## Crystals of three elements: computed band gap and effective electron mass

I calculated the band gap and effective electron mass of 8 crystals of three elements with r2SCAN+D3(BJ)-ATM in the unnamed code. The results are in the table. The crystal structures had been relaxed with PBE before these calculations.

| crystal | structure | band gap (eV) | electron mass (mₑ) |
|---|---|---|---|
| K6InAs3 | P2_1/m | 0.666 | 0.18 |
| Cs6InAs3 | P2_1/m | 0.903 | 0.25 |
| ZrSn2N4 | Pm | 1.013 | 0.24 |
| Al2SbAs | P-4m2 | 1.064 | 0.16 |
| Mg6ZnSe7 | R-3m | 1.539 | 0.35 |
| Mg6ZnS7 | R-3m | 2.399 | 0.44 |
| ZrHf2N4 | Pm | 2.571 | 0.76 |
| Si3Ge3N8 | Cc | 3.587 | 0.37 |

ZrHf2N4 has the largest effective electron mass in the table (0.76 mₑ). The smallest effective electron mass belongs to Al2SbAs (0.16 mₑ). Crystals with a larger effective electron mass mostly have a larger band gap as well, though not without exceptions. An exception is Cs6InAs3: its effective electron mass is larger than that of Al2SbAs (0.25 mₑ against 0.16 mₑ), yet its band gap is smaller (0.903 eV against 1.064 eV). For the 3 crystals that contain arsenic, the effective electron mass averages 0.20 mₑ. The remaining crystals average 0.43 mₑ.